# Calculated formation energy, density and volume per atom of crystals that contain lead

The table below lists the calculated formation energy, density and volume per atom of 14 crystals that contain lead, obtained with PBEsol in VASP 6.6.1. Keep in mind that the mean atomic mass follows from the formula alone.

```
crystal,formation energy (eV/atom),mean atomic mass (u),density (g/cm³),volume per atom (Å³)
Cs2MgPbBr6 (P4/mmm),-1.56,98,4.5,35.84
Pb2TeO5 (C2/c),-1.23,78,8.8,14.70
Sn2PbO4 (P4_2/mbc),-1.17,73,6.8,17.70
Mg4PbSe2S3 (I4mm),-1.15,56,4.3,21.36
Cd5PbSe4S2 (Cm),-0.51,96,5.6,28.49
Sn2Pb3Se4S (R3m),-0.50,121,7.4,26.95
Zr3Au4Pb2 (P-62m),-0.30,164,13.6,19.97
Hg2SnPbS4 (Cmmm),-0.28,107,8.0,22.30
MgSn2Pb2Te5 (P4mm),-0.21,131,7.2,30.48
Hg2PbTe2S (P3m1),-0.10,149,7.3,34.17
V6GaPb (Pm-3),0.02,73,8.5,14.26
Si3Ge4Pb (P3m1),0.16,73,5.2,23.40
Si4GePb (Imm2),0.22,65,4.7,23.18
Ge3Pb5C2 (I-4m2),0.87,128,8.2,25.85
```

At the top of the range stands Ge3Pb5C2, with a formation energy of 0.87 eV/atom. At the bottom stands Cs2MgPbBr6, with −1.56 eV/atom. If the crystals are sorted by formation energy, the density column does not follow in any clear way. Averaged over the 3 crystals that contain germanium, the formation energy comes to 0.42 eV/atom, compared with −0.64 eV/atom for the rest.